The table below lists the elastic constant C12, Poisson's ratio, elastic constant C33 and formation energy of 10 crystals of space group R3, all calculated with PBE in VASP.

```
crystal     C12 (GPa)  Poisson's ratio  C33 (GPa)  formation energy (eV/atom)
Sc2AlBiO6       135.1            0.321        204                     -2.7197
Mg2TiGeO6       133.6            0.279        268                     -2.5348
Mg2HfGeO6       125.4            0.280        254                     -2.6357
Mg2ZrGeO6       127.3            0.285        232                     -2.5939
Si3Ge3N8        133.5            0.264        452                     -0.4741
AlGa3O6         158.1            0.294        346                     -2.1085
MgTiGeSnO6       99.7            0.268        134                     -2.1019
Fe2SnPbO6       103.7            0.332        161                     -1.2676
Ag6MoSiO8        30.0            0.386         81                     -1.0495
ZnCdGeSnO6       68.9            0.127         27                     -1.4627
```

The elastic constant C33 ranges from 27 GPa for ZnCdGeSnO6 to 452 GPa for Si3Ge3N8. As a rule, though not a strict one, the elastic constant C12 increases along with the elastic constant C33. Compare Mg2HfGeO6 and Sc2AlBiO6. Mg2HfGeO6 has the higher elastic constant C33, 254 GPa against 204 GPa, yet the elastic constant C12 of Mg2HfGeO6, at 125.4 GPa, is lower than the 135.1 GPa of Sc2AlBiO6. Replacing one element by the one below it in the same group does not shift the elastic constant C33 the same way each time, as Mg2TiGeO6 268 GPa, Mg2ZrGeO6 232 GPa, Mg2HfGeO6 254 GPa shows.